The following table gives calculated values of density, shear modulus, formation energy and volume per atom for 10 crystals that contain arsenic. All calculations used PET-OMAD-S and were run in UPET 0.3.1. These results say nothing about whether each crystal can be made, and some of the crystals are known only from calculations.

```
crystal,density (g/cm³),shear modulus (GPa),formation energy (eV/atom),volume per atom (Å³)
Al3SbAs2 (I-4m2),3.92,32,-0.30,24.9
GaIn2AsN2 (Imm2),6.36,40,-0.02,17.5
Al7SbAs6 (I-4m2),3.80,34,-0.37,23.7
TaNbMo2As8 (Cm),8.60,80,-0.44,17.1
In3AsP2 (Cmc2_1),5.06,28,-0.20,26.3
Li2Ga2InAs (P3m1),4.96,16,-0.26,19.1
Al2GaSbAs2 (I-4m2),4.40,32,-0.26,24.8
Al5Ga2Sb2As5 (R3m),4.34,33,-0.32,24.4
Ba3Pd6SbAs2P3 (Cm),7.39,28,-0.77,21.2
Cu4SbAs (P4mm),8.43,31,0.03,14.8
```

At one end of the shear modulus range stands TaNbMo2As8 with 80 GPa. At the other end stands Li2Ga2InAs with 16 GPa. Plotting the shear modulus against the volume per atom for these entries gives no recognizable trend.